The following table gathers 19 crystals that contain gold. For each of them, the density, shear modulus and volume per atom were obtained by calculation with PET-OMat-S in UPET.

| crystal | structure | density (g/cm³) | shear modulus (GPa) | volume per atom (Å³) |
|---|---|---|---|---|
| Au4N3Cl3 | C2 | 7.830 | 20.5 | 19.856 |
| BeAu | P2_13 | 13.155 | 59.6 | 13.001 |
| Zn2AuIrGe2 | R3m | 9.952 | 16.9 | 18.498 |
| InAu2Pd | Pmmm | 14.203 | 25.7 | 17.981 |
| AgAuPt3 | P-1 | 18.022 | 39.5 | 16.403 |
| In2AuSb2 | C2/c | 8.628 | 17.6 | 25.794 |
| ZnAu5 | R32 | 16.588 | 17.3 | 17.522 |
| MnCuAuPt | Pmm2 | 14.170 | 54.0 | 14.957 |
| AgAu | P4/mmm | 14.216 | 21.6 | 17.803 |
| Au3Pt4 | R3m | 19.710 | 31.2 | 16.503 |
| CsKAu2 | P4/mmm | 6.421 | 6.2 | 36.588 |
| Au2Pb | cubic Laves | 14.966 | 7.2 | 22.233 |
| Al4NiAu | Cccm | 6.371 | 24.7 | 15.794 |
| NiAuSn8 | C222 | 8.011 | 15.6 | 24.984 |
| CoAg2Au | Pmm2 | 12.009 | 29.4 | 16.304 |
| CuAu2Sn3 | Cm | 10.054 | 25.0 | 22.396 |
| Al4AgAu2Pt | P2_1 | 9.742 | 35.3 | 17.148 |
| In2Au2SbAs2P | Pmm2 | 7.032 | 5.8 | 27.338 |
| Cu2AuAsSeS3 | Cm | 5.716 | 14.5 | 20.848 |

A larger volume per atom mostly goes together with a lower shear modulus in this table, although some crystals depart from this. CuAu2Sn3 is an exception: its volume per atom is larger than that of ZnAu5 (22.396 Å³ against 17.522 Å³), yet its shear modulus is higher, 25.0 GPa against 17.3 GPa.

Whether all of these crystals can be made is not something a calculation of this kind can show, and some are known only on paper.